Lattice thermal conductivity at 300 K and elastic constant C44 of crystals of two elements

The table lists the lattice thermal conductivity at 300 K and elastic constant C44 of 18 crystals of two elements, calculated with PET-MAD-S 1.6+D3(BJ) in UPET 0.3.1.

```json
[
  {"crystal": "SiC (zinc blende)", "lattice thermal conductivity at 300 K (W/(m K))": 491, "C44 (GPa)": 231.29},
  {"crystal": "AlP (zinc blende)", "lattice thermal conductivity at 300 K (W/(m K))": 121, "C44 (GPa)": 63.51},
  {"crystal": "GaP (wurtzite)", "lattice thermal conductivity at 300 K (W/(m K))": 108, "C44 (GPa)": 41.95},
  {"crystal": "AlAs (zinc blende)", "lattice thermal conductivity at 300 K (W/(m K))": 91, "C44 (GPa)": 52.94},
  {"crystal": "InP (zinc blende)", "lattice thermal conductivity at 300 K (W/(m K))": 71, "C44 (GPa)": 41.11},
  {"crystal": "InP (wurtzite)", "lattice thermal conductivity at 300 K (W/(m K))": 66, "C44 (GPa)": 24.13},
  {"crystal": "AlSb (zinc blende)", "lattice thermal conductivity at 300 K (W/(m K))": 43, "C44 (GPa)": 35.04},
  {"crystal": "ZnTe (wurtzite)", "lattice thermal conductivity at 300 K (W/(m K))": 28, "C44 (GPa)": 20.02},
  {"crystal": "SrO (rock salt)", "lattice thermal conductivity at 300 K (W/(m K))": 15, "C44 (GPa)": 55.58},
  {"crystal": "MgTe (wurtzite)", "lattice thermal conductivity at 300 K (W/(m K))": 13, "C44 (GPa)": 10.55},
  {"crystal": "HfS2 (CdI2 type)", "lattice thermal conductivity at 300 K (W/(m K))": 12, "C44 (GPa)": 8.28},
  {"crystal": "SrTe (rock salt)", "lattice thermal conductivity at 300 K (W/(m K))": 11, "C44 (GPa)": 16.17},
  {"crystal": "SrF2 (fluorite)", "lattice thermal conductivity at 300 K (W/(m K))": 10, "C44 (GPa)": 35.88},
  {"crystal": "CaF2 (fluorite)", "lattice thermal conductivity at 300 K (W/(m K))": 10, "C44 (GPa)": 24.00},
  {"crystal": "CdSe (zinc blende)", "lattice thermal conductivity at 300 K (W/(m K))": 9, "C44 (GPa)": 21.25},
  {"crystal": "MgTe (rock salt)", "lattice thermal conductivity at 300 K (W/(m K))": 7, "C44 (GPa)": 30.27},
  {"crystal": "HfSe2 (CdI2 type)", "lattice thermal conductivity at 300 K (W/(m K))": 6, "C44 (GPa)": 14.57},
  {"crystal": "CdTe (zinc blende)", "lattice thermal conductivity at 300 K (W/(m K))": 5, "C44 (GPa)": 16.22}
]
```

The elastic constant C44 ranges from 8.28 GPa for HfS2 to 231.29 GPa for SiC. There is a tendency for a higher elastic constant C44 to go with a higher lattice thermal conductivity at 300 K. The trend does not hold everywhere. Compared with MgTe (wurtzite), MgTe (rock salt) has a higher elastic constant C44 (30.27 GPa against 10.55 GPa), but its lattice thermal conductivity at 300 K is lower (7 W/(m K) against 13 W/(m K)). The series AlP 63.51 GPa, AlAs 52.94 GPa, AlSb 35.04 GPa differs only in one element, taken from successive rows of the same group. The elastic constant C44 falls with each step.